# The maximum zone-centre phonon frequency without LO shift, formation energy, minimum optical phonon frequency and density of crystals that contain tin

I ran PBE calculations in the unnamed plane-wave code for 9 crystals that contain tin, and the table below gives the maximum zone-centre phonon frequency without LO shift, formation energy, minimum optical phonon frequency and density that came out of them.

```
crystal     structure  max. phonon at Γ, no LO shift (cm⁻¹)  formation energy (eV/atom)  min. optical phonon at Γ (cm⁻¹)  density (g/cm³)
Mg3ZrSn2O9      P-3m1                                 889.3                       -1.89                             -255            4.368
Sr2ZrSnO6        I4/m                                 750.9                       -2.75                              -82            5.734
HgSnPb4Te6      P-3m1                                 121.5                       -0.31                               13            7.816
MgSnPb4Te6      P-3m1                                 191.0                       -0.45                               26            7.168
SiSn               Cm                                 401.9                        0.18                               29            4.385
Ba4TlCdSn2       R-3m                                  88.6                       -0.52                               33            5.927
La4InGe4Sn       P4/m                                 203.8                       -0.79                               56            6.711
Mg2GeSnO6          R3                                 665.6                       -2.07                              195            5.130
GeSnC6          P-42m                                 965.4                        1.20                              205            5.710
```

The maximum zone-centre phonon frequency without LO shift and the density broadly run against each other here, so that a higher maximum zone-centre phonon frequency without LO shift usually comes with a lower density. Not every pair fits, though. Sr2ZrSnO6 has a maximum zone-centre phonon frequency without LO shift of 750.9 cm⁻¹ and SiSn one of 401.9 cm⁻¹, so Sr2ZrSnO6 is the one with the higher maximum zone-centre phonon frequency without LO shift, and still its density of 5.734 g/cm³ is higher than the 4.385 g/cm³ of SiSn. Of all the crystals in the table, HgSnPb4Te6 has the highest density, at 7.816 g/cm³, while Mg3ZrSn2O9 has the lowest, at 4.368 g/cm³. When you go through the phonon frequencies in the table, keep in mind that a negative number marks an imaginary mode, which means this form of the structure is not stable.